We ran TASK calculations in VASP 6.6.1 on 9 crystals that contain aluminium and collected their band gaps in the table below. The atomic positions and cell shapes used here were obtained earlier with r2SCAN. Unlike the other columns, the mean atomic mass is simply worked out from the formula.

| crystal | band gap (eV) | mean atomic mass (u) |
|---|---|---|
| AlPO4 (I-4) | 9.0 | 20.33 |
| Al4CSN2 (I-42m) | 1.8 | 22.50 |
| Al5GaN6 (P3m1) | 4.1 | 24.06 |
| LiAlS2 (I-42d) | 5.1 | 24.51 |
| AlPS4 (I-4) | 3.4 | 31.03 |
| AlAgS2 (I-42d) | 3.6 | 49.74 |
| HfNbAlN3 (P-3m1) | 0.0 | 56.73 |
| AlGa2InAs4 (P-4m2) | 1.5 | 72.62 |
| AlGa2In2Sb5 (I-4m2) | 0.8 | 100.49 |

The band gap ranges from 0.0 eV for HfNbAlN3 up to 9.0 eV for AlPO4. If you sort by band gap, you will see the mean atomic mass fall as the band gap rises for most of the crystals, though not for every one. For LiAlS2 and Al4CSN2 the rule breaks down. The band gap is 5.1 eV for LiAlS2 and 1.8 eV for Al4CSN2, while the mean atomic mass is 24.51 u for LiAlS2 and 22.50 u for Al4CSN2, so the mean atomic mass of LiAlS2 is higher.